### Results for crystals that contain germanium: band gaps

Below: band gaps for 9 crystals that contain germanium, as calculated with GLLB-SC in GPAW 26.7.0. The calculations started from structures already relaxed with LDA. Unlike the other columns, the mean atomic mass followed directly from the formula.

| crystal | band gap (eV) | mean atomic mass (u) |
|---|---|---|
| GeSnTe2 (Cm) | 0.411 | 111.6 |
| Cs2GeCl6 (Fm-3m) | 3.959 | 61.2 |
| SiGe (P3m1) | 0.659 | 50.4 |
| SiGe (R-3m) | 0.732 | 50.4 |
| Zn2GeSnO6 (R3) | 4.096 | 41.8 |
| Ge3N4 (P6_3/m) | 3.958 | 39.1 |
| GeO2 (Fd-3m) | 5.831 | 34.9 |
| Ge2SiN4 (P2_1/m) | 4.926 | 32.8 |
| Mg4Si3GeN8 (P1) | 6.355 | 22.9 |

Crystals with a higher mean atomic mass mostly had a smaller band gap. Against this tendency, the band gap of Cs2GeCl6 (3.959 eV) was larger than that of SiGe (P3m1) (0.659 eV), even though Cs2GeCl6 had the higher mean atomic mass (61.2 u against 50.4 u). At the top of the range for band gap stood Mg4Si3GeN8 with 6.355 eV, and at the bottom stood GeSnTe2 with 0.411 eV.